The table below lists the band gap and shortest interatomic distance of 11 crystals that contain copper, as calculated with r2SCAN in the unnamed plane-wave code. It should be kept in mind that the mean atomic mass follows from the composition and was not calculated.

```
crystal        structure  mean atomic mass (u)  band gap (eV)  shortest distance (Å)
CuI          zinc blende                 95.22            1.7                  2.608
LuCuSe2             R-3m                 99.11            1.3                  2.710
Cu2O               Pn-3m                 47.70            0.8                  1.838
GaCuSe2     chalcopyrite                 72.80            0.6                  2.408
CuInS2      chalcopyrite                 60.62            0.4                  2.311
Cu3N               Pm-3m                 51.16            0.2                  1.893
Cu2ZnSnSe4           I-4                 78.38            0.1                  2.411
ZnCu           CsCl type                 64.46            0.0                  2.528
Al2Cu              Fm-3m                 39.17            0.0                  2.483
Cu3Au         Cu3Au type                 96.90            0.0                  2.641
Al2Cu             I4/mcm                 39.17            0.0                  2.395
```

The shortest interatomic distance ranges from 1.838 Å for Cu2O to 2.710 Å for LuCuSe2. As a rule, though not without exceptions, the crystals with the higher mean atomic mass are also those with the larger shortest interatomic distance. The tendency is not followed by CuInS2 and Al2Cu (Fm-3m). Here CuInS2 has the higher mean atomic mass, 60.62 u compared with 39.17 u, while its shortest interatomic distance of 2.311 Å is smaller than the value of 2.483 Å for Al2Cu (Fm-3m).